# Calculated elastic constant C11, mean nearest-neighbour distance and elastic constant C44 of crystals that contain cadmium

Listed: 12 crystals that contain cadmium, with their elastic constant C11, mean nearest-neighbour distance and elastic constant C44 from PET-MAD-S 1.6+D3(BJ) calculations in UPET.

| crystal | structure | C11 (GPa) | mean nearest-neighbour distance (Å) | C44 (GPa) |
|---|---|---|---|---|
| CdHgI4 | P-4m2 | 28.9 | 2.81 | 7.0 |
| ZnCd2Cl6 | P-3m1 | 62.1 | 2.58 | 7.0 |
| Cd4HgTe3Se2 | R3m | 65.0 | 2.72 | 11.6 |
| NaCdF3 | cubic perovskite | 143.6 | 2.34 | 10.4 |
| BeCdSeS | R3m | 99.9 | 2.23 | 25.6 |
| CdTe | wurtzite | 58.4 | 2.82 | 10.5 |
| Cs2CdCl2F2 | P4/mmm | 50.2 | 2.63 | 0.5 |
| CdPtBr6 | R-3m | 10.2 | 2.52 | 1.4 |
| Cd7Se3S4 | R3m | 79.2 | 2.56 | 12.4 |
| Be3CdSeS3 | P3m1 | 131.8 | 2.14 | 32.7 |
| Cd3Hg2Se2S3 | R3m | 78.4 | 2.56 | 11.6 |
| Zn2Cd2SeS3 | R3m | 96.1 | 2.42 | 17.4 |

NaCdF3 has the highest elastic constant C11 in the table, 143.6 GPa, and CdPtBr6 the lowest, 10.2 GPa. Elastic constant C11 and elastic constant C44 mostly rise together: a higher elastic constant C11 usually means a higher elastic constant C44. This does not hold for NaCdF3 and Cd7Se3S4. The elastic constant C11 of NaCdF3, 143.6 GPa, exceeds the 79.2 GPa of Cd7Se3S4, but the elastic constant C44 of NaCdF3 is lower: 10.4 GPa against 12.4 GPa. Mean elastic constant C11: 97.1 GPa for the 5 crystals that contain sulfur, 59.8 GPa for the rest.